### Table of densities of states near the Fermi level for crystals that contain nitrogen

This table collects calculated densities of states near the Fermi level for 17 crystals that contain nitrogen, obtained with PBEsol in Quantum ESPRESSO. Before these calculations, the structures were relaxed with PBE. Unlike the other columns, the mean atomic mass is not calculated but taken from the formula.

<table>
<tr><th>crystal</th><th>structure</th><th>mean atomic mass (u)</th><th>DOS within 0.2 eV of the Fermi level (states/eV per atom)</th></tr>
<tr><td>Pb2NCl</td><td>R-3m</td><td>116</td><td>0.123</td></tr>
<tr><td>In2B2AsN3</td><td>Pmm2</td><td>46</td><td>0.184</td></tr>
<tr><td>HfWN2</td><td>Imm2</td><td>98</td><td>0.271</td></tr>
<tr><td>TaNb4CN4</td><td>P3m1</td><td>62</td><td>0.308</td></tr>
<tr><td>WN</td><td>P6_3/mmc</td><td>99</td><td>0.320</td></tr>
<tr><td>Ta3Mo3N4</td><td>P4mm</td><td>89</td><td>0.335</td></tr>
<tr><td>Ti3Nb2N5</td><td>R-3m</td><td>40</td><td>0.400</td></tr>
<tr><td>Nb3CN2</td><td>P-6m2</td><td>53</td><td>0.415</td></tr>
<tr><td>HfTi2NbN4</td><td>P2/m</td><td>53</td><td>0.430</td></tr>
<tr><td>Nb3Ru2C2N3</td><td>Amm2</td><td>55</td><td>0.431</td></tr>
<tr><td>CrWN2</td><td>P3m1</td><td>66</td><td>0.459</td></tr>
<tr><td>Ta2Nb3C2N3</td><td>Amm2</td><td>71</td><td>0.494</td></tr>
<tr><td>WN</td><td>WC type</td><td>99</td><td>0.512</td></tr>
<tr><td>La3InN</td><td>Pm-3m</td><td>109</td><td>0.518</td></tr>
<tr><td>HfV2CN2</td><td>P3m1</td><td>53</td><td>0.625</td></tr>
<tr><td>TiSiN</td><td>I-4m2</td><td>30</td><td>0.735</td></tr>
<tr><td>Cr6RhRuN2</td><td>P4/mmm</td><td>54</td><td>1.305</td></tr>
</table>

Within this table, the mean atomic mass cannot be read from the density of states near the Fermi level. Cr6RhRuN2 has the highest density of states near the Fermi level in the set, 1.305 states/eV per atom, while Pb2NCl has the lowest density of states near the Fermi level, 0.123 states/eV per atom.